Here 7 crystals that contain silicon are set side by side by their longitudinal speed of sound, Poisson's ratio, shear modulus and formation energy. Every value was computed with MACE-MPA-0 using MACE.

| crystal | structure | longitudinal speed of sound (km/s) | Poisson's ratio | shear modulus (GPa) | formation energy (eV/atom) |
|---|---|---|---|---|---|
| SiO2 | rutile | 11.6 | 0.21 | 202 | −2.776 |
| Zr4Hf4SiCN6 | P2/m | 6.2 | 0.28 | 114 | −1.417 |
| Ni2PtRu3Si3 | Amm2 | 5.7 | 0.33 | 82 | −0.503 |
| HfTa2SiC2 | P-3m1 | 5.0 | 0.33 | 74 | −0.615 |
| Co3PdSi3Ge | Pm | 6.1 | 0.31 | 73 | −0.456 |
| ZrTa2NbSi3Ge | Pm | 5.2 | 0.30 | 65 | −0.363 |
| Ni2PdPtSi2Ge2 | Pm | 4.9 | 0.32 | 57 | −0.463 |

At one end of the range stands ZrTa2NbSi3Ge, whose formation energy of −0.363 eV/atom is the highest here. At the other end is SiO2, with −2.776 eV/atom. As a rule, crystals with a higher formation energy here have a lower shear modulus, though the pattern is not without exceptions. The trend does not always hold. Ni2PtRu3Si3 has a higher formation energy than HfTa2SiC2 (−0.503 eV/atom against −0.615 eV/atom), yet its shear modulus is higher: 82 GPa compared with 74 GPa.